### Crystals of space group P-4m2 that contain carbon, calculated density and lattice parameter a

Below are density and lattice parameter a of 7 crystals of space group P-4m2 that contain carbon. We calculated them with SIESTA 5.4.2 at the vdW-DF-cx level. The mean atomic mass is not a calculated result. It follows from the formula.

```json
[
  {"crystal": "HfMoC2", "density (g/cm³)": 8.81, "a (Å)": 3.41, "mean atomic mass (u)": 74.6},
  {"crystal": "HfSnC2", "density (g/cm³)": 8.21, "a (Å)": 3.59, "mean atomic mass (u)": 80.3},
  {"crystal": "WSiC2", "density (g/cm³)": 8.18, "a (Å)": 3.16, "mean atomic mass (u)": 59.0},
  {"crystal": "TaSiC2", "density (g/cm³)": 7.85, "a (Å)": 3.24, "mean atomic mass (u)": 58.3},
  {"crystal": "HfSiC2", "density (g/cm³)": 7.29, "a (Å)": 3.30, "mean atomic mass (u)": 57.6},
  {"crystal": "MoSiC2", "density (g/cm³)": 5.17, "a (Å)": 3.14, "mean atomic mass (u)": 37.0},
  {"crystal": "TiSiC2", "density (g/cm³)": 3.51, "a (Å)": 3.19, "mean atomic mass (u)": 25.0}
]
```

The mean atomic mass tends to follow the lattice parameter a. Higher values of one mostly come with higher values of the other. HfSiC2 breaks the pattern when set beside WSiC2. Its lattice parameter a is larger (3.30 Å against 3.16 Å). Its mean atomic mass, however, is lower (57.6 u against 59.0 u). Among the entries, 3 contain hafnium. Their lattice parameter a averages 3.43 Å, while the other crystals average 3.18 Å.